Table of shear modulus and bulk modulus for crystals that contain tungsten

This table holds calculated values, not measured ones: the shear modulus and bulk modulus of 10 crystals that contain tungsten, obtained with PET-OMAD-S in UPET.

```
crystal   structure  shear modulus (GPa)  bulk modulus (GPa)
W2MoSe9        Cmmm                 24.6               60.98
V3WSi2         Fmm2                116.0              206.02
TaNbW2O8       Cmm2                114.4              261.16
TaRuWMo       F-43m                101.0              267.82
Ta5WN6           Cm                175.1              307.61
WMoC         Pmn2_1                135.7              304.61
NbW3O8         P2/m                124.9              274.07
Ta3Al2W3        R32                 92.1              205.31
TiAg2WO6         R3                 31.2              145.35
HfWSi2       P4/mmm                 29.3              171.97
```

A higher shear modulus usually goes with a higher bulk modulus here. Compare V3WSi2 with TaRuWMo. Although V3WSi2 has the higher shear modulus, 116.0 GPa against 101.0 GPa, its bulk modulus of 206.02 GPa is lower than that of TaRuWMo, 267.82 GPa. The highest bulk modulus in the table belongs to Ta5WN6, at 307.61 GPa, and the lowest to W2MoSe9, at 60.98 GPa.